# Crystals of space group I4/mcm, computed maximum zone-centre phonon frequency without LO shift, formation energy and lattice parameter c

This table covers 6 crystals of space group I4/mcm. The columns give maximum zone-centre phonon frequency without LO shift, formation energy and lattice parameter c, calculated with LDA in VASP.

\begin{tabular}{lrrr}
\hline
crystal & max. phonon at Γ, no LO shift (cm⁻¹) & formation energy (eV/atom) & c (Å) \\
\hline
KHF2 & 1751 & -2.53 & 6.507 \\
Ta2Si & 440 & -0.57 & 5.022 \\
TlS & 302 & -0.27 & 6.736 \\
TlSe & 196 & -0.23 & 6.888 \\
Mg2Ni & 301 & -0.17 & 5.201 \\
MgSb2 & 270 & -0.06 & 6.082 \\
\hline
\end{tabular}

KHF2 has the highest maximum zone-centre phonon frequency without LO shift in the table, 1751 cm⁻¹. The lowest maximum zone-centre phonon frequency without LO shift belongs to TlSe, with 196 cm⁻¹. A higher formation energy mostly goes with a lower maximum zone-centre phonon frequency without LO shift. Mg2Ni does not follow this. Its formation energy is higher than that of TlSe, -0.17 eV/atom against -0.23 eV/atom. Yet its maximum zone-centre phonon frequency without LO shift is higher: 301 cm⁻¹ against 196 cm⁻¹.